**Computed distance to the site's neighbours, substitution energy and change in volume per atom for point defects in crystals that contain germanium**

Listed here are 7 point defects in crystals that contain germanium together with their distance to the site's neighbours, substitution energy and change in volume per atom, which were computed with HSE06 using the unnamed plane-wave code.

<table>
<tr><th>crystal</th><th>crystal structure</th><th>defect</th><th>mean distance to neighbours (Å)</th><th>substitution energy (eV)</th><th>change in volume (%)</th></tr>
<tr><td>Hf2Ge</td><td>I4/mcm</td><td>Al-doped, cell of 24 atoms</td><td>2.803</td><td>1.1</td><td>0.64</td></tr>
<tr><td>Ti4Co7Ge6</td><td>Im-3m</td><td>Al-doped, cell of 34 atoms</td><td>2.394</td><td>-0.2</td><td>-0.01</td></tr>
<tr><td>BaGeB2O6</td><td>R-3</td><td>S-doped, cell of 40 atoms</td><td>1.820</td><td>4.0</td><td>3.35</td></tr>
<tr><td>Sc4Ge3</td><td>I-43d</td><td>In-doped, cell of 28 atoms</td><td>2.956</td><td>1.7</td><td>1.63</td></tr>
<tr><td>Cu2GeS3</td><td>Imm2</td><td>Cd-doped, cell of 30 atoms</td><td>2.520</td><td>0.2</td><td>3.21</td></tr>
<tr><td>Hg2SiGeP4</td><td>I-4</td><td>C-doped, cell of 40 atoms</td><td>2.084</td><td>3.1</td><td>-2.38</td></tr>
<tr><td>Ge3N4</td><td>P6_3/m</td><td>Pt-doped, cell of 28 atoms</td><td>2.000</td><td>5.4</td><td>-0.23</td></tr>
</table>

Across these entries, the substitution energy does not follow the change in volume per atom in any recognizable way. The change in volume per atom ranges from -2.38 % for C-doped Hg2SiGeP4 up to 3.35 % for S-doped BaGeB2O6. Only neutral defects are treated, and the energies assume that atoms are exchanged with the pure elements.